# Calculated effective hole mass and minimum direct gap of crystals that contain chlorine

For 6 crystals that contain chlorine, the table gives effective hole mass and minimum direct gap as calculated with LDA in GPAW 26.7.0. The crystal structures were relaxed beforehand with another method, rev-vdW-DF2. The mean atomic mass needs no calculation of the crystal, since the formula fixes it.

<table>
<tr><th>crystal</th><th>hole mass (mₑ)</th><th>mean atomic mass (u)</th><th>minimum direct gap (eV)</th></tr>
<tr><td>SnCl2 (Pnma)</td><td>1.391</td><td>63.2</td><td>3.159</td></tr>
<tr><td>SnPbCl4 (P2/m)</td><td>1.218</td><td>78.0</td><td>2.340</td></tr>
<tr><td>ScInAsCl (R3m)</td><td>1.160</td><td>67.5</td><td>1.470</td></tr>
<tr><td>In2ICl (Amm2)</td><td>0.319</td><td>98.0</td><td>1.189</td></tr>
<tr><td>GeSnPCl (Pmn2_1)</td><td>0.489</td><td>64.4</td><td>1.180</td></tr>
<tr><td>CoIrCl6 (C2)</td><td>1.912</td><td>58.0</td><td>0.792</td></tr>
</table>

The effective hole mass and the mean atomic mass tend to move in opposite directions: a crystal whose effective hole mass is larger usually has a lower mean atomic mass. Against the trend, the mean atomic mass of SnPbCl4 (78.0 u) is higher than that of GeSnPCl (64.4 u), even though the effective hole mass of SnPbCl4 is larger, 1.218 mₑ against 0.489 mₑ. The effective hole mass is largest for CoIrCl6 (1.912 mₑ) and smallest for In2ICl (0.319 mₑ).